**Oxygen vacancies: calculated maximum shift of a host atom, defect formation energy and outward shift of the neighbours**

I ran PBEsol calculations in Quantum ESPRESSO 7.5 for 13 oxygen vacancies and collected their maximum shift of a host atom, defect formation energy and outward shift of the neighbours in the table below.

| crystal | crystal structure | defect | max. shift of a host atom (Å) | defect formation energy (eV) | mean outward shift of neighbours (Å) |
|---|---|---|---|---|---|
| Li2O | R-3m | O vacancy, +1.6% biaxial strain in the (111) plane, cell of 23 atoms | 0.076 | 6.7 | 0.072 |
| BaSr2O3 | P-3m1 | O vacancy (next to 6 Sr), cell of 23 atoms | 0.092 | 6.3 | 0.091 |
| Zr4Pd2O | Fd-3m | O vacancy, cell of 27 atoms | 0.131 | 6.1 | 0.037 |
| Ti3WO8 | Cmmm | O vacancy (site 3 of 3), cell of 23 atoms | 0.405 | 5.7 | -0.101 |
| K2TaNbO6 | Amm2 | O vacancy (site 4 of 5), cell of 29 atoms | 0.174 | 5.4 | 0.159 |
| Al2Ga2GeO8 | Cm | O vacancy (site 4 of 8), cell of 25 atoms | 0.436 | 5.3 | -0.069 |
| MgV2O6 | C2/m | O vacancy (2-fold site), cell of 26 atoms | 0.326 | 4.6 | 0.324 |
| AlGaIn2O6 | P-6m2 | O vacancy (next to 3 Ga), cell of 29 atoms | 0.107 | 4.3 | -0.107 |
| InGaZnO4 | R3m | O vacancy (next to 3 Ga), cell of 27 atoms | 0.112 | 4.3 | -0.098 |
| ZnCdO2 | P3m1 | O vacancy (site 4 of 6), cell of 35 atoms | 0.356 | 3.9 | -0.112 |
| WO3 | P4/nmm | O vacancy (next to 2 W), cell of 31 atoms | 0.171 | 3.7 | 0.159 |
| TiRuO4 | P-42_1m | O vacancy (next to 1 Ru and 2 Ti), cell of 23 atoms | 0.331 | 3.1 | 0.239 |
| Mg2Pd3O8 | P6_3mc | O vacancy (next to 3 Pd), cell of 25 atoms | 0.059 | 1.6 | -0.054 |

There is no consistent pattern linking maximum shift of a host atom to defect formation energy among these entries.

All defects here are neutral. Their energies refer to atoms exchanged with the pure elements.